### Minimum direct gap, density, volume per atom and formation energy of crystals that contain gold

I calculated the minimum direct gap, density, volume per atom and formation energy of 10 crystals that contain gold with PBEsol, using Quantum ESPRESSO, and the table lists the results.

```
crystal,minimum direct gap (eV),density (g/cm³),volume per atom (Å³),formation energy (eV/atom)
Cs2ScAuCl6 (P-3m1),2.2,4.21,28.44,-1.73
Cs6CuAuO2 (P-6m2),1.5,5.02,36.08,-0.60
LiIn2AuSe4 (I-4),0.3,5.90,26.35,-0.54
Sr2LiAuO4 (P4/mmm),1.3,6.73,13.66,-1.97
Sr2CuAuO4 (C2/m),1.2,7.04,14.74,-1.65
HfZnAu2S4 (I-42m),1.1,7.32,21.74,-0.58
ScAuSi (half-Heusler),1.6,7.85,19.05,-0.72
KLaAu4O8 (I-4),1.7,9.26,14.01,-1.06
TiInAu (half-Heusler),0.8,9.77,20.37,-0.31
Au2O3 (Fdd2),1.2,11.14,13.17,-0.12
```

Where one crystal has a larger volume per atom than another, its density is usually lower. TiInAu has a larger volume per atom than Sr2LiAuO4 (20.37 Å³ against 13.66 Å³), yet its density is higher: 9.77 g/cm³ against 6.73 g/cm³. Density is mean atomic mass over volume per atom. For TiInAu the mean mass is 119.9 u, for Sr2LiAuO4 it is 55.4 u, and this difference more than makes up for the larger volume per atom of TiInAu. No crystal here exceeds the density of Au2O3, which is 11.14 g/cm³, and none falls below that of Cs2ScAuCl6, which is 4.21 g/cm³.